Calculations with PBEsol in VASP give the ionisation energy, electron affinity and surface energy of the 10 films with (0001) faces listed below.

| crystal | crystal structure | film | ionisation energy (eV) | electron affinity (eV) | surface energy (J/m²) |
|---|---|---|---|---|---|
| Gd2O3(0001) | R-3c | 10.1 Å | 2.846 | 1.2 | 1.37 |
| K3Sb(0001) | P6_3/mmc | 16.0 Å | 2.379 | 1.9 | 0.20 |
| Li3Bi(0001) | P6_3/mmc | 4.2 Å | 2.974 | 2.1 | 0.40 |
| Na3Sb(0001) | P6_3/mmc | 9.5 Å | 2.864 | 2.3 | 0.28 |
| Al2O3(0001) | P3_121 | 5.5 Å | 6.875 | 3.4 | 1.49 |
| Ga2Se3(0001) | P6_122 | 9.6 Å | 5.800 | 4.6 | 0.15 |
| SiO2(0001) | P3_221 | 9.1 Å | 8.389 | 4.7 | 2.41 |
| Te(0001) | P3_121 | 6.0 Å | 5.411 | 4.9 | 0.23 |
| Cu3AuO2(0001) | R-3m | 11.6 Å | 5.107 | 5.0 | 0.53 |
| Mg2Pt3O8(0001) | R-3m | 14.5 Å | 6.702 | 5.4 | 0.70 |

Of all entries, SiO2(0001) shows the highest ionisation energy and K3Sb(0001) the lowest ionisation energy. Crystals with a larger electron affinity mostly have a higher ionisation energy as well. Cu3AuO2(0001) and Al2O3(0001) go against the tendency. With 5.0 eV against 3.4 eV, the electron affinity of Cu3AuO2(0001) is larger, while its ionisation energy, 5.107 eV, is lower than that of Al2O3(0001), 6.875 eV. For the ionisation energy, the mean is 5.984 eV over the 5 crystals that contain oxygen and 3.886 eV over all others.